Calculated transverse speed of sound, lattice parameter a, Young's modulus and Poisson's ratio of crystals with the Heusler structure

Calculated values of transverse speed of sound, lattice parameter a, Young's modulus and Poisson's ratio for 9 crystals with the Heusler structure are collected in the table. All calculations used PBE and were run in VASP.

| crystal | transverse speed of sound (km/s) | a (Å) | Young's modulus (GPa) | Poisson's ratio |
|---|---|---|---|---|
| TiNbRu2 | 2.700 | 6.2552 | 184.99 | 0.36 |
| Li2LaGa | 2.274 | 6.8927 | 58.85 | 0.26 |
| ScInNi2 | 2.658 | 6.2854 | 136.98 | 0.31 |
| LiCrRu2 | 2.917 | 5.8255 | 200.25 | 0.34 |
| LuMgZn2 | 2.283 | 6.7408 | 93.33 | 0.25 |
| LiMg2Zn | 3.360 | 6.6258 | 74.46 | 0.19 |
| TiBeCo2 | 3.948 | 5.5827 | 264.06 | 0.27 |
| Ta2OsW | 2.683 | 6.4220 | 343.00 | 0.29 |
| BaSrCd2 | 1.615 | 8.3440 | 33.44 | 0.25 |

Among these crystals, the lattice parameter a is largest for BaSrCd2 (8.3440 Å) and smallest for TiBeCo2 (5.5827 Å). The Young's modulus broadly decreases as the lattice parameter a increases across the table. One departure from this trend concerns Ta2OsW and TiNbRu2. Although the lattice parameter a of Ta2OsW is larger (6.4220 Å versus 6.2552 Å), its Young's modulus is higher (343.00 GPa versus 184.99 GPa).